Crystals that contain lithium compared by mean nearest-neighbour distance, Young's modulus, elastic constant C33 and elastic constant C13

The rows hold 9 crystals that contain lithium. Their mean nearest-neighbour distance, Young's modulus, elastic constant C33 and elastic constant C13 are calculated values, obtained with r2SCAN in the unnamed code.

```
crystal             mean nearest-neighbour distance (Å)  Young's modulus (GPa)  C33 (GPa)  C13 (GPa)
LiMgC12 (P6/mmm)                                 1.5660                  300.2        102          6
Li2HgSiSe4 (I-42m)                               2.3940                   43.0         46         28
Li2CdSiS4 (I-4)                                  2.2646                   49.9         61         38
LiMgSb (P4/nmm)                                  2.8178                   69.6         76         21
LiAgO (I4/mmm)                                   1.9757                   68.4        100         43
LiTaO3 (R3c)                                     1.9358                  226.5        285         85
Li2TaNbO6 (R3)                                   1.9244                  196.6        262         76
LiAlSi (P4/nmm)                                  2.5862                   64.7         88         16
LiGaTe2 (I-42d)                                  2.6646                   37.5         43         26
```

- Sort the rows by elastic constant C33, and the mean nearest-neighbour distance mostly falls.
- Exceptions exist. Take LiMgSb: its elastic constant C33, 76 GPa, is higher than that of Li2HgSiSe4, 46 GPa. Yet its mean nearest-neighbour distance, 2.8178 Å, is larger than that of Li2HgSiSe4, 2.3940 Å.
- Here too the tendency fails. The elastic constant C33 of LiTaO3 (285 GPa) is higher than that of LiMgC12 (102 GPa), but the mean nearest-neighbour distance of LiTaO3 (1.9358 Å) is larger than that of LiMgC12 (1.5660 Å).
- At the top for mean nearest-neighbour distance stands LiMgSb, with 2.8178 Å. At the bottom stands LiMgC12, with 1.5660 Å.